The table lists 6 films that contain indium with their electron affinity and minimum direct gap. We calculated these values with LDA, using VASP 6.6.1. The crystal structures were relaxed beforehand with PBE.

| crystal | crystal structure | film | electron affinity (eV) | minimum direct gap (eV) |
|---|---|---|---|---|
| InP(110) | zinc blende | 6.3 Å | 4.80 | 1.050 |
| ScAlInN3(11-20) | P3m1 | 9.4 Å | 4.50 | 0.361 |
| InAs(110) | zinc blende | 8.7 Å | 4.42 | 0.694 |
| InAlN2(010) | Pmc2_1 | 5.8 Å | 4.39 | 1.342 |
| AlIn2As3(11-20) | P3m1 | 4.3 Å | 3.92 | 1.674 |
| Al3GaInAs5(11-20) | R3m | 4.1 Å | 3.91 | 1.849 |

Among these crystals, the electron affinity is largest for InP(110) (4.80 eV). It is smallest for Al3GaInAs5(11-20) (3.91 eV). Crystals with a larger minimum direct gap tend to have a smaller electron affinity. The trend is not strict. The trend does not hold for InP(110) and ScAlInN3(11-20). InP(110) has a minimum direct gap of 1.050 eV, which is larger than the 0.361 eV of ScAlInN3(11-20). Its electron affinity of 4.80 eV is still larger than the 4.50 eV of ScAlInN3(11-20). Averaged over the 3 crystals that contain arsenic, the electron affinity is 4.08 eV. The other crystals give a mean of 4.56 eV.